# Calculated ionisation energy, band gap and electron affinity in films with (100) faces

Each row holds one of 7 films with (100) faces. The columns give ionisation energy, band gap and electron affinity. The values come from calculations with LAK in VASP. The structures used here come from an earlier relaxation with LDA.

| crystal | crystal structure | film | ionisation energy (eV) | band gap (eV) | electron affinity (eV) |
|---|---|---|---|---|---|
| HfSnO4(100) | Cmmm | 13.4 Å | 7.77 | 2.16 | 5.6 |
| IrSbS(100) | Pmn2_1 | 3.8 Å | 4.76 | 0.31 | 4.4 |
| ZrSi3O8(100) | Cmmm | 8.9 Å | 7.08 | 2.73 | 4.3 |
| Al2InSb2As(100) | I-4m2 | 8.6 Å | 4.86 | 0.95 | 3.9 |
| GaIn2As3(100) | I-4m2 | 8.3 Å | 5.13 | 1.35 | 3.8 |
| Ag2Se(100) | Cmcm | 4.5 Å | 5.60 | 2.09 | 3.5 |
| PbClF(100) | P4/nmm | 10.0 Å | 6.56 | 4.13 | 2.4 |

At 4.13 eV, PbClF(100) has the largest band gap in the table. At the other end stands IrSbS(100), with 0.31 eV. Crystals with a higher ionisation energy mostly have a larger band gap as well. The rule has exceptions. One exception is HfSnO4(100). Its ionisation energy of 7.77 eV exceeds the 6.56 eV of PbClF(100). Its band gap, 2.16 eV, is nevertheless smaller than the 4.13 eV of PbClF(100).